We start from a table of 8 crystals that contain hafnium. For each one it gives the density and formation energy, as calculated with PBE in GPAW.

\begin{tabular}{lrr}
\hline
crystal & density (g/cm³) & formation energy (eV/atom) \\
\hline
HfCrC (Pnma) & 10.0 & -0.301 \\
Hf2TiMoSi2 (P2\_1/m) & 9.1 & -0.717 \\
Hf4CuAu (C2/m) & 13.6 & -0.299 \\
HfTa2NbCo6Ge2 (P3m1) & 11.6 & -0.371 \\
HfNbO4 (P-4m2) & 8.4 & -2.852 \\
Zr3Hf2Se10 (C2/m) & 7.1 & -1.026 \\
ZrHfTi2N4 (Cmme) & 8.1 & -1.674 \\
HfTaSi (P3\_212) & 12.0 & -0.290 \\
\hline
\end{tabular}

If we order the crystals by density, the formation energy mostly increases along the list as well. Check HfNbO4 and Zr3Hf2Se10 for yourself. HfNbO4 has the higher density (8.4 g/cm³, against 7.1 g/cm³ for Zr3Hf2Se10), yet its formation energy (-2.852 eV/atom) is lower than that of Zr3Hf2Se10 (-1.026 eV/atom). Of the crystals in the table, HfTaSi has the highest formation energy, -0.290 eV/atom, and HfNbO4 the lowest, -2.852 eV/atom.